Computed minimum optical phonon frequency and formation energy of selected crystals of space group P6_3/mmc

The table below gives the minimum optical phonon frequency and formation energy of 14 crystals of space group P6_3/mmc, all calculated with LDA in SIESTA.

\begin{tabular}{lrr}
\hline
crystal & min. optical phonon at Γ (cm⁻¹) & formation energy (eV/atom) \\
\hline
SrRhAs & 65.4 & -0.84 \\
LiSiPb & 45.0 & 0.06 \\
NaAuS & 40.5 & -0.59 \\
NaLiS2 & 38.1 & -1.09 \\
Na3Bi & 35.2 & -0.43 \\
CaInAs & 32.5 & -0.55 \\
TaTe2 & 28.5 & -0.28 \\
NaLiSe2 & 12.4 & -0.89 \\
PdIrGe & -44.3 & -0.11 \\
InSn2N & -46.5 & 0.07 \\
AgGeB & -73.5 & 0.58 \\
NiSiGe & -153.5 & 0.37 \\
AgSnB & -177.7 & 0.82 \\
AgPbB & -227.2 & 1.16 \\
\hline
\end{tabular}

Crystals with a higher formation energy tend to have a lower minimum optical phonon frequency, although the relation is not strict. Compared with NaLiSe2, LiSiPb has the higher formation energy (0.06 eV/atom against −0.89 eV/atom) and yet the higher minimum optical phonon frequency (45.0 cm⁻¹ against 12.4 cm⁻¹).

The minimum optical phonon frequency ranges from −227.2 cm⁻¹ for AgPbB to 65.4 cm⁻¹ for SrRhAs. A mean minimum optical phonon frequency of −159.5 cm⁻¹ is found for the 3 crystals that contain silver, and one of 4.8 cm⁻¹ for the remainder. For AgGeB −73.5 cm⁻¹, AgSnB −177.7 cm⁻¹, AgPbB −227.2 cm⁻¹, where one element moves down its group, the minimum optical phonon frequency diminishes throughout. In the table of phonon frequencies, a negative value denotes an imaginary frequency, which indicates that the structure is not stable in this form.